The table lists the density and volume per atom of 15 crystals that contain scandium, calculated with SevenNet-0 in SevenNet. Unlike the other columns, the mean atomic mass was not calculated but taken from the formula.

| crystal | structure | density (g/cm³) | volume per atom (Å³) | mean atomic mass (u) |
|---|---|---|---|---|
| YScB2N4 | Cm | 3.572 | 12.3 | 26.44 |
| ScAl2GaO6 | Pm | 4.075 | 10.8 | 26.46 |
| Sc2AlGaO6 | P-6m2 | 4.278 | 11.0 | 28.26 |
| Sc2AlGaO6 | R3 | 4.452 | 10.5 | 28.26 |
| Sc3GaN4 | C2/m | 4.875 | 11.1 | 32.58 |
| Sc3AlInN5 | Cm | 5.125 | 11.2 | 34.67 |
| KScNb2O6 | P4/mmm | 4.649 | 13.1 | 36.59 |
| Sc2GaInO6 | P1 | 4.957 | 12.4 | 37.04 |
| NaSc2AuO4 | C2/m | 5.406 | 14.4 | 46.73 |
| LaLuSc2O6 | I-42m | 6.476 | 12.8 | 49.98 |
| GdScO3 | Pnma | 6.490 | 12.8 | 50.04 |
| BaSc2HfO6 | P4/mmm | 6.337 | 13.1 | 50.17 |
| LuScO3 | P2/m | 7.404 | 12.0 | 53.58 |
| ScRu | CsCl type | 7.311 | 16.6 | 73.01 |
| ScTaPb2O6 | P4/mmm | 8.853 | 13.8 | 73.63 |

There is a tendency for the volume per atom to be larger where the mean atomic mass is higher. LuScO3 and KScNb2O6 run against this tendency. LuScO3 has the higher mean atomic mass of the two (53.58 u against 36.59 u), yet its volume per atom is smaller (12.0 Å³ against 13.1 Å³). Another counterexample is Sc3GaN4. Although its mean atomic mass (32.58 u) is higher than that of YScB2N4 (26.44 u), its volume per atom (11.1 Å³) is smaller than that of YScB2N4 (12.3 Å³). The mean volume per atom is 10.9 Å³ among the 4 crystals that contain aluminium and 13.1 Å³ among the others. Of all crystals listed, ScRu has the largest volume per atom (16.6 Å³), while Sc2AlGaO6 (R3) has the smallest volume per atom (10.5 Å³).